The following table contains 14 crystals that contain cobalt. For each, the net spin moment per atom and density of states near the Fermi level were computed with PBE in FLEUR. Prior to these calculations, all structures were relaxed with PBEsol.

| crystal | structure | net moment per atom (μB) | DOS within 0.2 eV of the Fermi level (states/eV per atom) |
|---|---|---|---|
| MnCo | Cmmm | 1.7 | 1.47 |
| CoNiCuPt | Pmmm | 0.7 | 1.26 |
| Co2PtRh | R-3m | 1.1 | 1.24 |
| Co4NiCu2Ir | P2/m | 0.9 | 1.18 |
| FeCo2NiB2 | Cm | 0.6 | 1.04 |
| CoAg | P2/m | 0.8 | 1.04 |
| Fe2CoPt | I4/mmm | 1.8 | 1.01 |
| Fe2CoNiB2 | Cm | 0.9 | 0.91 |
| GaCoCu2 | Heusler | 0.2 | 0.75 |
| Co3W | P6_3/mmc | 0.2 | 0.74 |
| In4CoCu3 | P3m1 | 0.2 | 0.70 |
| Al4Co2NiIr | Pmm2 | 0.1 | 0.49 |
| Sr2CoWO6 | Fm-3m | 0.3 | 0.44 |
| MnCoCu2O4 | I-4m2 | 0.6 | 0.40 |

A larger net spin moment per atom mostly goes together with a higher density of states near the Fermi level in this table. The tendency does not hold for Fe2CoPt and CoNiCuPt: with 1.8 μB the net spin moment per atom of Fe2CoPt is larger than the 0.7 μB of CoNiCuPt, while the density of states near the Fermi level of Fe2CoPt, 1.01 states/eV per atom, is lower than that of CoNiCuPt, 1.26 states/eV per atom. The largest net spin moment per atom in the table belongs to Fe2CoPt (1.8 μB), the smallest to Al4Co2NiIr (0.1 μB). The 3 crystals that contain platinum have a mean net spin moment per atom of 1.2 μB, compared with 0.6 μB for the remaining ones.